We ran PBEsol calculations in VASP on 13 crystals of three elements, and the table shows the resulting mean nearest-neighbour distance, density and formation energy.

| crystal | structure | mean nearest-neighbour distance (Å) | density (g/cm³) | formation energy (eV/atom) |
|---|---|---|---|---|
| CaHg2Sb2 | P-3m1 | 2.92 | 8.0 | -0.33 |
| CaTl2Si2 | P4mm | 2.83 | 5.9 | 0.25 |
| Hg6Te5Se | Cm | 2.76 | 7.9 | -0.15 |
| Ti2WGe6 | C222 | 2.63 | 8.7 | -0.37 |
| Mg3GaP | Pm-3m | 2.62 | 2.5 | -0.02 |
| NiPt2Ru | Heusler | 2.62 | 16.5 | 0.26 |
| AlFeRe2 | Pmmm | 2.51 | 14.2 | 0.04 |
| Si4Ge5Sn | Cm | 2.41 | 4.4 | 0.04 |
| Mo2AsN | Pmm2 | 2.32 | 9.0 | -0.20 |
| AuBiO2 | P3m1 | 2.22 | 10.5 | -0.36 |
| La4Co3O10 | I4/mmm | 2.06 | 7.5 | -2.52 |
| VWC | I-4m2 | 2.01 | 11.7 | -0.22 |
| B5As2P3 | C2 | 1.98 | 4.0 | -0.27 |

We could not find any clear connection between the density and the formation energy in these crystals. Looking at the density, the values span from 2.5 g/cm³ for Mg3GaP to 16.5 g/cm³ for NiPt2Ru.